### Surface energy, ionisation energy, mean nearest-neighbour distance and electron affinity across a set of films with (111) faces

For 7 films with (111) faces, we calculated the surface energy, ionisation energy, mean nearest-neighbour distance and electron affinity with PBE in VASP 6.6.1, and the results are listed in the table.

```
crystal,crystal structure,film,surface energy (J/m²),ionisation energy (eV),mean nearest-neighbour distance (Å),electron affinity (eV)
CaF2(111),fluorite,12.7 Å,0.369,8.05,2.38,1.4
Ag2O(111),Pn-3m,8.3 Å,0.485,5.15,2.08,4.6
K2S(111),antifluorite,12.9 Å,0.173,3.20,3.23,1.1
Li2O(111),antifluorite,8.0 Å,0.532,3.93,2.00,1.0
Cu2O(111),Pn-3m,7.4 Å,0.764,4.85,1.86,4.3
YB6(111),Pm-3m,4.7 Å,1.511,4.50,1.79,4.4
Mg3P2(111),Pn-3m,13.9 Å,0.384,4.35,2.56,3.0
```

If we sort the table by mean nearest-neighbour distance, K2S(111) comes out on top with 3.23 Å and YB6(111) at the bottom with 1.79 Å. Compare surface energy and mean nearest-neighbour distance and you find that the higher the surface energy, the smaller the mean nearest-neighbour distance, in most but not all cases. A counterexample is Mg3P2(111), which has a higher surface energy than CaF2(111) (0.384 J/m² against 0.369 J/m²) and still a mean nearest-neighbour distance that is larger (2.56 Å against 2.38 Å).